### Comparing transverse speed of sound, minimum optical phonon frequency and bulk modulus among crystals of four elements

We begin with a table of 9 crystals of four elements. It shows the transverse speed of sound, minimum optical phonon frequency and bulk modulus of each crystal, calculated in the unnamed code with PBEsol.

```
crystal     structure  transverse speed of sound (km/s)  min. optical phonon at Γ (cm⁻¹)  bulk modulus (GPa)
CdCu2SiSe4       Ama2                             1.846                               41                62.6
BaZr2SnO6        Pmm2                             3.250                               45               134.2
GaAuSiSe4         I-4                             1.799                               33                39.8
Na2HfZnO4        C2/m                             2.998                              103               107.6
Ta2NbWMo2        Cmm2                             2.430                               58               244.9
Hg5TeSeS3         R3m                             1.342                               15                52.8
Zn2Cd2TeS3        R3m                             1.903                               22                58.6
Ag2SnTe2Se     Cmc2_1                             1.432                               21                46.8
LaCd2Ru2B      P4/mmm                             2.670                               62               135.6
```

Of the crystals in the table, BaZr2SnO6 has the highest transverse speed of sound, 3.250 km/s, and Hg5TeSeS3 has the lowest, 1.342 km/s. Broadly speaking, the transverse speed of sound increases with the minimum optical phonon frequency in this set, so that a higher minimum optical phonon frequency generally means a higher transverse speed of sound.

The tendency does not hold for every pair. Compare LaCd2Ru2B and BaZr2SnO6: LaCd2Ru2B has the higher minimum optical phonon frequency (62 cm⁻¹ against 45 cm⁻¹), while its transverse speed of sound is lower (2.670 km/s against 3.250 km/s). Averaged over the 4 crystals that contain selenium, the transverse speed of sound comes to 1.605 km/s, compared with 2.650 km/s for the others.